### Table of calculated band gaps for crystals of space group C2

Calculations with VASP at the r2SCAN+rVV10 level yielded the band gaps reported below for 9 crystals of space group C2. The crystal structures used in these calculations had previously been relaxed at the PBE level. Unlike the other columns, the mean atomic mass was obtained from the formula rather than from the calculations.

```
crystal     band gap (eV)  mean atomic mass (u)
TiGe2O6               4.6                    32
HfSi3O8               5.5                    33
SnSiO4                3.2                    35
NaLiTaNbO6            4.2                    40
Si3Pb2C5              1.9                    56
Nb4AsP3               0.0                    67
TaNbN2                0.0                    75
ZrHf2CN2              0.0                    81
Ag6TeSCl2             0.8                    88
```

Across the table, the mean atomic mass generally runs opposite to the band gap: where the band gap is larger, the mean atomic mass is usually lower. For Ag6TeSCl2 and Nb4AsP3 the tendency does not hold. With 0.8 eV, the band gap of Ag6TeSCl2 is larger than the 0.0 eV of Nb4AsP3, yet its mean atomic mass, 88 u, is higher than 67 u.